Calculated values of bulk modulus and transverse speed of sound, crystals that contain arsenic

For 20 crystals that contain arsenic, the bulk modulus and transverse speed of sound were calculated with MACE-MPA-0 in MACE. The results are given below.

| crystal | bulk modulus (GPa) | transverse speed of sound (km/s) |
|---|---|---|
| AlAgAs2P2 (C2) | 40 | 1.89 |
| BaSrCd4As4 (P-3m1) | 49 | 2.06 |
| GaIn2As3 (Cm) | 54 | 2.17 |
| Mg4CdPdAs4 (Pm) | 56 | 1.66 |
| AlGa2SbAs2 (I-4m2) | 59 | 2.47 |
| GaIn2As2P (Imm2) | 59 | 2.30 |
| AlGa4As5 (I-4) | 68 | 2.65 |
| PdAs2 (C2/c) | 81 | 2.28 |
| Al3As2P (Cmc2_1) | 86 | 3.34 |
| Al4As3P (Pc) | 88 | 3.35 |
| AlB2Sb2As (P3m1) | 92 | 2.83 |
| Al4In2As3N3 (Cm) | 94 | 2.75 |
| Zr5Bi3As (P6_3/mcm) | 110 | 2.58 |
| VNiAs2 (Pmn2_1) | 110 | 2.87 |
| AlB4AsP4 (Imm2) | 114 | 4.34 |
| CeAsO4 (I4_1/a) | 119 | 2.74 |
| Fe3NiAsP (Pmn2_1) | 141 | 2.50 |
| InAsO4 (Cmmm) | 169 | 3.69 |
| MnWAsP (P3m1) | 171 | 3.14 |
| GaB2AsN4 (Pm) | 181 | 3.75 |

In general, a higher bulk modulus goes with a higher transverse speed of sound in this table. One exception is Fe3NiAsP compared with Al3As2P. Its bulk modulus of 141 GPa exceeds the 86 GPa of Al3As2P, while its transverse speed of sound of 2.50 km/s is lower than the 3.34 km/s of Al3As2P. The comparison of CeAsO4 with Al4As3P gives another exception. Although CeAsO4 has a higher bulk modulus (119 GPa versus 88 GPa), its transverse speed of sound is lower: 2.74 km/s against 3.35 km/s for Al4As3P.